**Data set: change in volume per atom and density of states near the Fermi level of point defects in crystals that contain tungsten**

The table below collects the change in volume per atom and density of states near the Fermi level for 6 point defects in crystals that contain tungsten. Every value comes from an r2SCAN calculation carried out in the unnamed code.

| crystal | crystal structure | defect | change in volume (%) | DOS within 0.4 eV of the Fermi level (states/eV per atom) |
|---|---|---|---|---|
| WP2 | Cmc2_1 | Sn-doped, cell of 36 atoms | 1.8 | 0.2 |
| WMoSi2Ge2 | Amm2 | Zr-doped, cell of 36 atoms | 1.7 | 0.2 |
| WMo | CsCl type | 6.25% Pb | 1.4 | 0.5 |
| WSi2 | I4/mmm | Ru-doped, cell of 27 atoms | 1.3 | 0.3 |
| Ta2NbW5 | P2/m | 25% Hf | 1.0 | 0.6 |
| W | bcc | Ta-doped, cell of 32 atoms | 0.3 | 0.4 |

In general, the change in volume per atom runs against the density of states near the Fermi level: where the density of states near the Fermi level is higher, the change in volume per atom is usually smaller. One departure from this trend is WMo with 6.25% Pb: its density of states near the Fermi level of 0.5 states/eV per atom is higher than that of Ru-doped WSi2 (0.3 states/eV per atom), yet its change in volume per atom, 1.4 %, is larger than the 1.3 % of Ru-doped WSi2. Among the crystals listed, the largest change in volume per atom belongs to Sn-doped WP2 (1.8 %) and the smallest change in volume per atom to Ta-doped W (0.3 %).